The effective electron mass and band gap shown for these 7 crystals of three elements are calculated values, obtained with r2SCAN in VASP. Before these calculations, the crystal structures were relaxed with PBE. One column stands apart: the mean atomic mass follows from the composition, not from the calculations.

<table>
<tr><th>crystal</th><th>structure</th><th>mean atomic mass (u)</th><th>electron mass (mₑ)</th><th>band gap (eV)</th></tr>
<tr><td>Ag2ICl</td><td>R-3m</td><td>95</td><td>0.2</td><td>1.2</td></tr>
<tr><td>AlGaO3</td><td>R3c</td><td>29</td><td>0.3</td><td>4.3</td></tr>
<tr><td>B2PN</td><td>R3m</td><td>17</td><td>0.4</td><td>0.5</td></tr>
<tr><td>Zn4SnS5</td><td>R3m</td><td>54</td><td>0.6</td><td>1.8</td></tr>
<tr><td>HfGeO4</td><td>Ima2</td><td>53</td><td>0.8</td><td>4.6</td></tr>
<tr><td>SrPbCl4</td><td>R-3m</td><td>73</td><td>0.8</td><td>4.6</td></tr>
<tr><td>TiSiO4</td><td>F-43m</td><td>23</td><td>4.0</td><td>4.5</td></tr>
</table>

A mean band gap of 4.5 eV for the 3 crystals that contain oxygen stands against 2.0 eV for all the others. In most rows, effective electron mass and band gap move together: a larger effective electron mass usually comes with a larger band gap. One pair that goes against it is TiSiO4 and HfGeO4. Although TiSiO4 has the larger effective electron mass, 4.0 mₑ compared with 0.8 mₑ, its band gap of 4.5 eV is smaller than the 4.6 eV of HfGeO4.